This table holds calculated effective electron mass and mean nearest-neighbour distance for 10 crystals of four elements. The method is PBEsol, the program Quantum ESPRESSO.

| crystal | structure | electron mass (mₑ) | mean nearest-neighbour distance (Å) |
|---|---|---|---|
| NaLiI2O6 | Pc | 0.81 | 1.876 |
| TaAlGe2O6 | Fm-3m | 0.27 | 2.044 |
| BaCaHf2O6 | P4/mmm | 0.47 | 2.212 |
| ZnCd2SeS2 | Imm2 | 0.10 | 2.410 |
| Zn3Cd3SeS5 | P3m1 | 0.12 | 2.389 |
| Zr2HfSi3N8 | P1 | 1.06 | 1.807 |
| BaZrAl2O6 | P2_1/c | 0.48 | 1.873 |
| ZrZnAl2N4 | Pm | 0.35 | 1.924 |
| Na2Li2SeO | R3m | 0.31 | 2.297 |
| YScB4N6 | Cm | 1.34 | 1.673 |

Crystals with a larger effective electron mass mostly have a smaller mean nearest-neighbour distance. Exceptions exist. For NaLiI2O6, the effective electron mass is 0.81 mₑ and the mean nearest-neighbour distance 1.876 Å, for BaZrAl2O6 they are 0.48 mₑ and 1.873 Å, so the effective electron mass of NaLiI2O6 is larger while its mean nearest-neighbour distance is larger.